Calculated volume per atom and formation energy for crystals that contain zirconium

The table lists the volume per atom and formation energy of 20 crystals that contain zirconium, calculated with PBEsol in VASP 6.6.1. The mean atomic mass is taken from the formula, so it is not an output of the calculations. The results say nothing about whether each crystal can be made. Some of them have been described only on paper.

| crystal | mean atomic mass (u) | volume per atom (Å³) | formation energy (eV/atom) |
|---|---|---|---|
| Zr4Bi4C (I4/mmm) | 134.76 | 31.5 | 0.27 |
| Zr10ZnCdPb6 (P-31m) | 129.62 | 21.8 | -0.37 |
| ZrHfAl2Au2 (P-62m) | 119.60 | 18.0 | -0.65 |
| ZrCd3 (I4/mmm) | 107.11 | 20.4 | -0.10 |
| Zr2CoCuSn2 (P3m1) | 90.39 | 18.1 | -0.53 |
| Zr3HfSe8 (Pmm2) | 90.33 | 23.2 | -1.08 |
| ZrHfFe4 (F-43m) | 82.18 | 13.7 | -0.34 |
| ZrHfPb2O6 (P4/mmm) | 78.01 | 14.0 | -2.58 |
| ZrHf3Sn4S16 (P2/m) | 67.27 | 22.9 | -0.95 |
| Zr2TiWSi4 (Pmm2) | 65.81 | 16.2 | -0.48 |
| ZrHf3O8 (C2/c) | 62.89 | 10.9 | -3.62 |
| ZrMo7Si8 (Pmmm) | 61.72 | 14.5 | -0.17 |
| ZrNb3C2N2 (P-3m1) | 52.75 | 11.0 | -1.07 |
| Zr2HfTi3N6 (C2/m) | 49.05 | 10.5 | -1.92 |
| ZrTeO4 (Cmmm) | 47.14 | 13.5 | -2.19 |
| ZrTi2NiSi4 (Pmm2) | 44.75 | 14.5 | -0.53 |
| Zr3NbO8 (Pmmm) | 41.21 | 10.7 | -3.24 |
| ZrMnO3 (R-3) | 38.83 | 12.0 | -2.59 |
| MgZr2ZnO6 (R3) | 36.81 | 11.5 | -2.93 |
| ZrSiO4 (I4_1md) | 30.55 | 10.3 | -2.99 |

Crystals with a higher mean atomic mass mostly have a larger volume per atom as well. ZrHf3O8 goes against this tendency: its mean atomic mass is higher than that of ZrTi2NiSi4 (62.89 u against 44.75 u), yet its volume per atom is smaller (10.9 Å³ against 14.5 Å³). On average, the volume per atom is 11.8 Å³ for the 7 crystals that contain oxygen and 18.2 Å³ for the rest.